We computed formation energy and density with SevenNet-l3i5 in SevenNet for 9 crystals that contain magnesium, and the table gives the results. The mean atomic mass in the table is not a calculated result: it follows directly from the chemical formula.

```
crystal             formation energy (eV/atom)  density (g/cm³)  mean atomic mass (u)
MgZnCu (Imma)                          -0.2009             5.50                 51.08
MgCdTe2 (Cm)                           -0.6734             4.59                 97.98
MgZn3F8 (Immm)                         -2.6583             4.30                 31.04
Mg2ZrTiO6 (P4/mcc)                     -2.6649             3.99                 28.37
Mg2GeSe2O2 (Cm)                        -1.4107             3.50                 44.45
Mg3Zn2S5 (I4/mmm)                      -1.0491             3.45                 36.40
ScAlMgO4 (Imma)                        -3.0787             3.45                 22.89
Ca3MgO4 (Cmmm)                         -2.8140             3.31                 26.07
Mg5ZnO6 (R3)                           -2.4299             3.19                 23.57
```

On the whole, the density follows the mean atomic mass: a crystal with a higher mean atomic mass usually has a higher density. Look at Mg2GeSe2O2 and MgZn3F8 to see that the rule is not strict: Mg2GeSe2O2 has a higher mean atomic mass (44.45 u against 31.04 u), but a lower density (3.50 g/cm³ against 4.30 g/cm³). Although the atoms of Mg2GeSe2O2 are heavier than those of MgZn3F8, Mg2GeSe2O2 is the less dense of the two. This comes down to volume per atom: 21.1 Å³ for Mg2GeSe2O2 against 12.0 Å³ for MgZn3F8. A further counterexample: Mg3Zn2S5 has a higher mean atomic mass than Mg2ZrTiO6, 36.40 u compared with 28.37 u, and still its density (3.45 g/cm³) is lower than that of Mg2ZrTiO6 (3.99 g/cm³). Density depends on both mass and volume. For Mg3Zn2S5 the heavier atoms are outweighed by the larger volume per atom, 17.5 Å³ compared with 11.8 Å³ for Mg2ZrTiO6, so Mg3Zn2S5 ends up less dense. The 5 crystals that contain oxygen have a mean density of 3.49 g/cm³, and the others one of 4.46 g/cm³.